The table lists the density of states near the Fermi level and density of 19 crystals that contain lanthanum, calculated with RPBE in SIESTA. Unlike the other columns, the mean atomic mass comes from the formula alone, not from the calculations.

```
crystal     structure  DOS within 0.2 eV of the Fermi level (states/eV per atom)  mean atomic mass (u)  density (g/cm³)
LaAlAu3Si        P2/m                                                       0.38                 130.8            10.63
La3ScN          Pm-3m                                                       1.19                  95.1             5.51
LaAlGaAu3        P2/m                                                       0.45                 137.8            10.89
La3AlN          Pm-3m                                                       0.51                  91.5             5.58
LaRuSi3          I4mm                                                       0.39                  64.8             5.79
La2ZnAgSb4      P-4m2                                                       0.20                 117.3             6.98
LiLa2Rh2       P4/mbm                                                       0.75                  98.1             6.81
LaAlAu3Ge        P2/m                                                       0.40                 138.2            10.76
LaNi5          P6/mmm                                                       0.99                  72.1             8.17
LaIrSi3          I4mm                                                       0.33                  83.1             7.42
La2CdGe          Amm2                                                       1.18                 115.7             6.24
La3InN          Pm-3m                                                       0.50                 109.1             6.45
LaAl4          I4/mmm                                                       0.50                  49.4             3.80
LaCo5          P6/mmm                                                       1.64                  72.3             8.06
LaAlInAu3        P2/m                                                       0.46                 145.3            10.83
LaTi2BiO6         R32                                                       0.50                  54.0             7.00
LaPd5          P6/mmm                                                       0.88                 111.8             9.61
LaHg2          P6/mmm                                                       0.84                 180.0            11.14
LaRhSi3          I4mm                                                       0.37                  65.2             5.85
```

In this table, the density of states near the Fermi level and the density show no clear relation. Crystals that contain silicon, 4 in this table, reach a mean density of states near the Fermi level of 0.37 states/eV per atom, while the others average 0.73 states/eV per atom. Of all entries, LaCo5 has the highest density of states near the Fermi level, at 1.64 states/eV per atom, and La2ZnAgSb4 the lowest density of states near the Fermi level, at 0.20 states/eV per atom.

These calculations leave open whether every crystal here can be made. Some of them exist only on paper.